Point defects in crystals that contain vanadium compared by distance to the site's neighbours, gap between filled and empty levels and change in volume per atom

This section collects distance to the site's neighbours, gap between filled and empty levels and change in volume per atom for 7 point defects in crystals that contain vanadium. The values are results of PBEsol calculations carried out with VASP 6.6.1.

```
crystal,crystal structure,defect,mean distance to neighbours (Å),gap between filled and empty levels (eV),change in volume (%)
VGaC2,R3m,"Nb-doped, cell of 28 atoms",2.0474,0.487,1.6
YVO4,I4_1/a,"Se-doped, cell of 24 atoms",2.2704,1.220,6.0
TaNbV2O10,P4,5% N,1.7486,0.062,0.4
VInC2,Cm,"11.1% Hf, +1.5% biaxial strain in the (11-20) plane",2.1496,0.000,-0.5
Hf2TiVO8,Cm,4.17% N,1.9332,0.018,0.2
TaVO5,P4/nmm,"Ti-doped, cell of 28 atoms",1.8026,0.000,1.1
BiVO4,I4_1/amd,"Cd-doped, cell of 36 atoms",2.4391,0.000,-2.3
```

When the crystals are compared pairwise, the one with the larger gap between filled and empty levels mostly has the larger change in volume per atom too. Against this trend, Hf2TiVO8 with 4.17% N has a larger gap between filled and empty levels than Ti-doped TaVO5 (0.018 eV versus 0.000 eV), and still the change in volume per atom of Hf2TiVO8 with 4.17% N is smaller: 0.2 % against 1.1 %.